For 13 crystals of space group C2 we tabulate the volume per atom and density. These are computed results, obtained with PBE using VASP 6.6.1. Bear in mind that the mean atomic mass is a property of the formula alone and not an output of the calculations.

```json
[
  {"crystal": "ZrSi3O8", "volume per atom (Å³)": 18.3, "mean atomic mass (u)": 25.29, "density (g/cm³)": 2.30},
  {"crystal": "Mg2Ti2O3", "volume per atom (Å³)": 10.9, "mean atomic mass (u)": 27.48, "density (g/cm³)": 4.18},
  {"crystal": "AlGa2InB4P8", "volume per atom (Å³)": 16.7, "mean atomic mass (u)": 35.77, "density (g/cm³)": 3.55},
  {"crystal": "Na3TlCl4", "volume per atom (Å³)": 26.8, "mean atomic mass (u)": 51.89, "density (g/cm³)": 3.21},
  {"crystal": "Zn4Se3S", "volume per atom (Å³)": 22.8, "mean atomic mass (u)": 66.31, "density (g/cm³)": 4.84},
  {"crystal": "Ge", "volume per atom (Å³)": 25.4, "mean atomic mass (u)": 72.63, "density (g/cm³)": 4.75},
  {"crystal": "Mo6H", "volume per atom (Å³)": 14.0, "mean atomic mass (u)": 82.39, "density (g/cm³)": 9.77},
  {"crystal": "Ga2SnSe", "volume per atom (Å³)": 28.2, "mean atomic mass (u)": 84.28, "density (g/cm³)": 4.96},
  {"crystal": "Ge2Sn", "volume per atom (Å³)": 22.6, "mean atomic mass (u)": 87.99, "density (g/cm³)": 6.48},
  {"crystal": "MgZn3Te4", "volume per atom (Å³)": 30.8, "mean atomic mass (u)": 91.36, "density (g/cm³)": 4.93},
  {"crystal": "CuOs", "volume per atom (Å³)": 13.4, "mean atomic mass (u)": 126.89, "density (g/cm³)": 15.76},
  {"crystal": "NaOs2", "volume per atom (Å³)": 16.6, "mean atomic mass (u)": 134.48, "density (g/cm³)": 13.44},
  {"crystal": "Pd2Bi2Te", "volume per atom (Å³)": 25.8, "mean atomic mass (u)": 151.68, "density (g/cm³)": 9.78}
]
```

The largest volume per atom in the table belongs to MgZn3Te4, at 30.8 Å³, and the smallest to Mg2Ti2O3, at 10.9 Å³. Knowing the mean atomic mass of a crystal here tells us little about its volume per atom.